A table of band gaps for crystals of two elements

This table summarizes band gaps of 18 crystals of two elements, as computed at the LDA level with FLEUR. Geometry relaxation had been carried out with r2SCAN+D3(BJ) before these calculations. The mean atomic mass is not a calculated result but follows from the formula.

| crystal | band gap (eV) | mean atomic mass (u) |
|---|---|---|
| CdCl2 (R-3m) | 3.13 | 61.10 |
| PbI2 (CdI2 type) | 2.07 | 153.67 |
| PtO2 (CdI2 type) | 1.25 | 75.69 |
| HgO (P3_121) | 1.13 | 108.29 |
| SnS2 (P6_3mc) | 1.08 | 60.94 |
| Bi2S3 (R-3m) | 0.60 | 102.83 |
| PtS2 (CdI2 type) | 0.48 | 86.40 |
| Tl2O (R-3m) | 0.47 | 141.59 |
| HfSe2 (CdI2 type) | 0.34 | 112.14 |
| SiSe2 (CdI2 type) | 0.31 | 62.01 |
| SnS2 (P6_3/mmc) | 0.00 | 60.94 |
| Bi2Se (P-3m1) | 0.00 | 165.64 |
| MoTe2 (P2_1/m) | 0.00 | 117.05 |
| CuO2 (R-3m) | 0.00 | 31.85 |
| VSe2 (CdI2 type) | 0.00 | 69.63 |
| Sr2N (R-3m) | 0.00 | 63.08 |
| Ba2C (R-3m) | 0.00 | 95.56 |
| PtSe2 (CdI2 type) | 0.00 | 117.67 |

The tabulated values show no consistent link between mean atomic mass and band gap. Down the group in the series PtO2 1.25 eV, PtS2 0.48 eV, PtSe2 0.00 eV, band gap falls at each step.